Calculated densities of states near the Fermi level of crystals that contain cadmium

Using VASP with rev-vdW-DF2, the densities of states near the Fermi level were calculated for 6 crystals that contain cadmium, and the results are gathered in the table. Before these calculations, all structures were relaxed with PBEsol. Only the mean atomic mass is not computed here. It is fixed by the formula of each crystal.

\begin{tabular}{lrrr}
\hline
crystal & structure & DOS within 0.2 eV of the Fermi level (states/eV per atom) & mean atomic mass (u) \\
\hline
BaGa2CdPd & P4/nmm & 0.653 & 99.12 \\
CdSiSb2 & P4/mmm & 0.466 & 96.00 \\
Cd4Pt & Ccce & 0.401 & 128.94 \\
CdCuAg & Imma & 0.337 & 94.61 \\
TiCdH3F3 & Pmmm & 0.126 & 27.54 \\
Cd3BN3 & P4/mmm & 0.082 & 55.72 \\
\hline
\end{tabular}

There is a general trend for the density of states near the Fermi level to be higher where the mean atomic mass is higher. Cd4Pt does not fit this tendency: its mean atomic mass is higher than that of BaGa2CdPd (128.94 u against 99.12 u), yet its density of states near the Fermi level is lower (0.401 states/eV per atom against 0.653 states/eV per atom). Of all entries, BaGa2CdPd shows the highest density of states near the Fermi level, 0.653 states/eV per atom, and Cd3BN3 the lowest, 0.082 states/eV per atom.